**Table of effective electron mass, formation energy and effective hole mass for crystals of space group P1 that contain sulfur**

We calculated the effective electron mass, formation energy and effective hole mass of 11 crystals of space group P1 that contain sulfur. The method was PBEsol, and the program was VASP 6.6.1. The results are in the table.

| crystal | electron mass (mₑ) | formation energy (eV/atom) | hole mass (mₑ) |
|---|---|---|---|
| KCrSbAsS7 | 0.645 | -0.3693 | 1.6 |
| Li6Sb2Se3S3 | 0.622 | -0.8921 | 1.1 |
| PdPt3Te2Se2S4 | 0.536 | -0.2882 | 0.7 |
| Pd4Te3SeS4 | 0.472 | -0.2818 | 0.9 |
| Na10In2Se3S5 | 0.239 | -1.0012 | 0.6 |
| MgHgSi2S5O | 0.223 | -0.8245 | 0.7 |
| Ga3InS6 | 0.218 | -0.6524 | 0.8 |
| ZnBe2Cd3S6 | 0.201 | -0.7659 | 0.4 |
| Zn2HgS3 | 0.178 | -0.4526 | 0.5 |
| Ga4TeSe2S3 | 0.168 | -0.5417 | 0.4 |
| Mg3Zn2Cd5Se4S6 | 0.146 | -0.8343 | 0.7 |

We saw a tendency in the table. Where the effective electron mass was larger, the effective hole mass was mostly larger too. The tendency failed for ZnBe2Cd3S6 and Mg3Zn2Cd5Se4S6. ZnBe2Cd3S6 had a larger effective electron mass (0.201 mₑ against 0.146 mₑ). But its effective hole mass of 0.4 mₑ was smaller than the 0.7 mₑ of Mg3Zn2Cd5Se4S6. PdPt3Te2Se2S4 and Ga3InS6 also broke the trend. The effective electron mass of PdPt3Te2Se2S4 was 0.536 mₑ, and that of Ga3InS6 was 0.218 mₑ. So PdPt3Te2Se2S4 had the larger effective electron mass. Even so, its effective hole mass of 0.7 mₑ was smaller than the 0.8 mₑ of Ga3InS6. The 3 crystals that contain zinc had a mean effective hole mass of 0.5 mₑ. The others averaged 0.8 mₑ.